The ionisation energy and band gap of films with (11-20) faces

What follows is a table of 9 films with (11-20) faces. The ionisation energy and band gap given for each were calculated in SIESTA with PW91.

| crystal | crystal structure | film | ionisation energy (eV) | band gap (eV) |
|---|---|---|---|---|
| Rb2SnF6(11-20) | P-3m1 | 9.3 Å | 8.0 | 4.4 |
| MgSe(11-20) | wurtzite | 6.3 Å | 6.0 | 2.8 |
| MgTe(11-20) | wurtzite | 11.4 Å | 5.9 | 2.7 |
| ZnCdTe2(11-20) | R3m | 6.8 Å | 5.3 | 1.7 |
| CdHgTeSe(11-20) | R3m | 6.8 Å | 5.2 | 1.3 |
| Al2PN(11-20) | R3m | 8.6 Å | 4.9 | 0.8 |
| CuCl(11-20) | wurtzite | 3.8 Å | 4.9 | 2.0 |
| SiPbC2(11-20) | P3m1 | 3.4 Å | 4.8 | 0.5 |
| MgZnO2(11-20) | R-3m | 7.5 Å | 4.4 | 0.9 |

A higher ionisation energy mostly goes together with a larger band gap in this table, although some crystals depart from this. CdHgTeSe(11-20) is an exception: its ionisation energy is higher than that of CuCl(11-20) (5.2 eV against 4.9 eV), yet its band gap is smaller, 1.3 eV against 2.0 eV.